The table below gives the density of states near the Fermi level and surface energy of 9 films with (11-20) faces that contain iridium, as calculated with PBEsol in VASP 6.6.1.

| crystal | crystal structure | film | DOS within 0.2 eV of the Fermi level (states/eV per atom) | surface energy (J/m²) |
|---|---|---|---|---|
| PtIr(11-20) | R-3m | 6.9 Å | 1.7 | 2.679 |
| PdIr(11-20) | R-3m | 9.5 Å | 1.6 | 2.618 |
| CuIr(11-20) | WC type | 6.6 Å | 1.3 | 2.514 |
| IrRu(11-20) | R-3m | 9.4 Å | 1.2 | 3.409 |
| NiPd2IrSi2(11-20) | P3m1 | 4.0 Å | 0.7 | 1.903 |
| CoIrSi4(11-20) | R-3m | 7.7 Å | 0.5 | 1.715 |
| IrRuSi4(11-20) | R-3m | 5.7 Å | 0.5 | 1.566 |
| Al3Ir(11-20) | R-3m | 8.6 Å | 0.5 | 1.683 |
| CoNiIrSi6(11-20) | P3m1 | 7.7 Å | 0.4 | 1.614 |

The highest surface energy in the table belongs to IrRu(11-20) (3.409 J/m²). The lowest is that of IrRuSi4(11-20) (1.566 J/m²). A tendency is apparent: the density of states near the Fermi level is mostly higher in those crystals where the surface energy is higher. Compare IrRu(11-20) and PdIr(11-20): the surface energy is higher for IrRu(11-20) (3.409 J/m² against 2.618 J/m²), whereas the density of states near the Fermi level of IrRu(11-20) is lower (1.2 states/eV per atom against 1.6 states/eV per atom). This does not follow the tendency. Taking separately the 4 crystals that contain silicon, one obtains a mean surface energy of 1.700 J/m². The remaining crystals give 2.581 J/m².